**Crystals of four elements compared by formation energy and net spin moment per atom**

This table brings together 16 crystals of four elements and their formation energy and net spin moment per atom. The numbers come from PBE calculations run in Quantum ESPRESSO. We did not calculate the mean atomic mass. It is simply worked out from the chemical formula.

| crystal | formation energy (eV/atom) | net moment per atom (μB) | mean atomic mass (u) |
|---|---|---|---|
| Cr2BiAsO6 (R3) | -1.3700 | 0.600 | 48.4 |
| Ba3NiP2O (P4/mmm) | -1.0757 | 0.098 | 78.4 |
| HfTiCr2N4 (P2/m) | -1.0860 | 0.514 | 48.3 |
| Ti2W2C3N (Fmm2) | -0.3268 | 0.072 | 64.2 |
| MgMn3Cu2O8 (R-3m) | -1.5962 | 0.643 | 31.7 |
| Zr2Ti2VN5 (Immm) | -1.5277 | 0.154 | 39.9 |
| Cs2MnNiI6 (P-3m1) | -0.9223 | 0.300 | 114.1 |
| Ti2Nb3VN6 (Cm) | -1.2500 | 0.026 | 42.5 |
| BaSr2Ru3O9 (P4/mmm) | -1.7508 | 0.413 | 50.7 |
| FeCoNi2B4 (Cm) | -0.3003 | 0.156 | 34.4 |
| HfTiV2O8 (Pm) | -2.7687 | 0.167 | 38.0 |
| VCrS2O2 (Cmmm) | -1.2983 | 0.494 | 33.2 |
| VPbSeO2 (P4/mmm) | -1.1796 | 0.215 | 73.8 |
| KLaRu2O6 (P4/mmm) | -1.6943 | 0.109 | 47.6 |
| HfCrCN (P4/mmm) | -0.7125 | 0.571 | 64.1 |
| Sr2LaFeO6 (R-3) | -2.3892 | 0.300 | 46.6 |

The net spin moment per atom ranges from 0.026 μB for Ti2Nb3VN6 up to 0.643 μB for MgMn3Cu2O8. For these crystals, the formation energy and the net spin moment per atom appear to vary independently of each other.

Taking the 4 crystals that contain chromium on their own, their net spin moment per atom averages 0.545 μB. For the remaining crystals the mean is 0.221 μB. With formation energy values of -1.0757 eV/atom and -1.0860 eV/atom, Ba3NiP2O and HfTiCr2N4 are hard to tell apart, but their net spin moment per atom of 0.098 μB and 0.514 μB sets them clearly apart.